## Crystals of space group C2/m and their mean nearest-neighbour distance and density

The table holds 14 crystals of space group C2/m. It lists their mean nearest-neighbour distance and density. The chgnet package was used to compute these with CHGNet 0.3.0. The column for mean atomic mass needs no calculation. It follows directly from the formula.

| crystal | mean atomic mass (u) | mean nearest-neighbour distance (Å) | density (g/cm³) |
|---|---|---|---|
| V2Cu2O7 | 31 | 1.77 | 3.5 |
| Na2IrO3 | 48 | 2.14 | 6.8 |
| TaNbAl6 | 54 | 2.72 | 5.6 |
| Ge6SeS5 | 56 | 2.54 | 4.5 |
| Zn2P2O7 | 28 | 1.63 | 4.1 |
| FeNi | 57 | 2.49 | 8.5 |
| LaScO3 | 46 | 2.16 | 5.4 |
| Sc3AlN4 | 27 | 2.15 | 4.2 |
| CoRu5Sn6 | 106 | 2.70 | 9.1 |
| HfGe3O8 | 44 | 1.93 | 6.9 |
| Si | 28 | 2.36 | 2.2 |
| Al3Ag | 47 | 2.84 | 4.6 |
| Mg5ZnO6 | 24 | 2.12 | 4.0 |
| NiCu | 61 | 2.49 | 9.1 |

The largest mean nearest-neighbour distance belongs to Al3Ag, with 2.84 Å. The smallest belongs to Zn2P2O7, with 1.63 Å. The mean atomic mass mostly grows with the mean nearest-neighbour distance. A few crystals may break this pattern. An exception: Al3Ag has a mean nearest-neighbour distance of 2.84 Å, above the 2.49 Å of NiCu. Its mean atomic mass, 47 u, is lower than the 61 u of NiCu. Sc3AlN4 and V2Cu2O7 likewise go against the tendency. The mean nearest-neighbour distance of Sc3AlN4 (2.15 Å) is larger than that of V2Cu2O7 (1.77 Å). Even so, the mean atomic mass of Sc3AlN4 (27 u) is lower than that of V2Cu2O7 (31 u).